## Surface energy and mean nearest-neighbour distance in a set of films with (001) faces that contain iron

This table gathers calculated surface energy and mean nearest-neighbour distance for 17 films with (001) faces that contain iron. The calculations were done in MACE with MACE-MPA-0.

```
crystal       crystal structure    film  surface energy (J/m²)  mean nearest-neighbour distance (Å)
Al3Fe4(001)              I4/mmm   9.8 Å                   1.28                                2.509
Fe2CoRh(001)               Cmcm   8.3 Å                   2.09                                2.479
FeTe2(001)                 Pnnm  11.5 Å                   0.83                                2.469
FeAgAs(001)              P4/nmm  18.0 Å                   0.55                                2.467
MnFe2(001)               I4/mmm  21.1 Å                   2.75                                2.456
Fe(001)                     fcc   5.2 Å                   2.26                                2.442
Al3Fe2(001)              I4/mmm  21.4 Å                   1.14                                2.435
RbFeS2(001)                C2/c   7.2 Å                   0.52                                2.434
Fe2Co3(001)              I4/mmm  14.2 Å                   2.50                                2.424
Ga3Fe(001)             P4_2/mnm   9.7 Å                   1.27                                2.404
FeGe(001)                 P2_13   6.9 Å                   1.38                                2.398
FeMoSi2(001)               P2_1   9.4 Å                   2.36                                2.372
FeSi(001)                 P2_13   8.9 Å                   2.09                                2.299
FeAsS(001)               P2_1/c   5.3 Å                   1.06                                2.218
FeS(001)                   Pnma   8.4 Å                   0.38                                2.214
TaFeO4(001)              P2_1/c   7.6 Å                   1.12                                1.942
FeB(001)                   Pnma   4.0 Å                   2.81                                1.884
```

The surface energy spans from 0.38 J/m² for FeS(001) to 2.81 J/m² for FeB(001). We see no clear link between the surface energy and the mean nearest-neighbour distance among these crystals. Among the crystals that contain sulfur, 3 in all, the mean surface energy is 0.65 J/m², while the remaining crystals average 1.74 J/m². The surface energy is almost identical for Al3Fe2(001) and TaFeO4(001), 1.14 J/m² against 1.12 J/m², yet their mean nearest-neighbour distances differ clearly, 2.435 Å against 1.942 Å.